### Crystals that contain iodine, calculated volume per atom, density and band gap

Below are volume per atom, density and band gap of 10 crystals that contain iodine. All values were calculated in the unnamed code with r2SCAN+rVV10.

| crystal | volume per atom (Å³) | density (g/cm³) | band gap (eV) |
|---|---|---|---|
| CrI3 (BiI3 type) | 34.11 | 5.3 | 1.3 |
| HgI2 (2H-MoS2 type) | 35.86 | 7.0 | 0.7 |
| BeI2 (Ibam) | 33.99 | 4.3 | 4.2 |
| ZrSnI6 (R-3) | 39.49 | 5.1 | 1.2 |
| NaI (zinc blende) | 43.30 | 2.9 | 4.3 |
| CuI (P4/nmm) | 26.10 | 6.1 | 2.0 |
| PbI2 (CdI2 type) | 42.34 | 6.0 | 2.6 |
| MgI2 (CdI2 type) | 34.18 | 4.5 | 4.1 |
| KI (rock salt) | 42.99 | 3.2 | 4.6 |
| CuI (P-3m1) | 26.17 | 6.0 | 2.1 |

The band gap is largest for KI (4.6 eV) and smallest for HgI2 (0.7 eV). A larger band gap tends to go with a lower density, with some exceptions. The trend does not hold for PbI2 and ZrSnI6. PbI2 has the larger band gap, 2.6 eV against 1.2 eV, but its density is higher, 6.0 g/cm³ against 5.1 g/cm³.